Below are the maximum gap near the Fermi level and maximum atomic spin moment of 8 point defects in crystals that contain arsenic. All values were calculated at the PBE level with SIESTA 5.4.2. The crystal structures had been relaxed with PBEsol before these calculations.

```
crystal	crystal structure	defect	max. gap near the Fermi level (eV)	max. spin moment of an atom (μB)
Ga5Sb2AsP2	Cm	Ga-on-Sb antisite (site 2 of 2), cell of 30 atoms	0.230	0.00
Ag3AsS3	R3c	Si-doped, cell of 28 atoms	0.732	0.22
Al3AsP2	P3m1	Ti-doped, cell of 24 atoms	0.835	0.79
AlGa2As3	Imm2	Al vacancy, cell of 29 atoms	0.890	0.23
As2Se3	–	As vacancy, sheet, cell of 29 atoms	1.044	0.47
BAsO4	I-4	As vacancy, cell of 29 atoms	2.225	0.23
Li2NbAsO6	R3	Hf-doped, cell of 40 atoms	2.840	0.10
LuAsO4	I4_1/amd	Ge-doped, cell of 48 atoms	3.681	0.17
```

The largest maximum gap near the Fermi level in the table belongs to Ge-doped LuAsO4 (3.681 eV), and the smallest to the Ga-on-Sb antisite in Ga5Sb2AsP2 (0.230 eV). Within this table, knowing the maximum atomic spin moment of a crystal tells one little about its maximum gap near the Fermi level.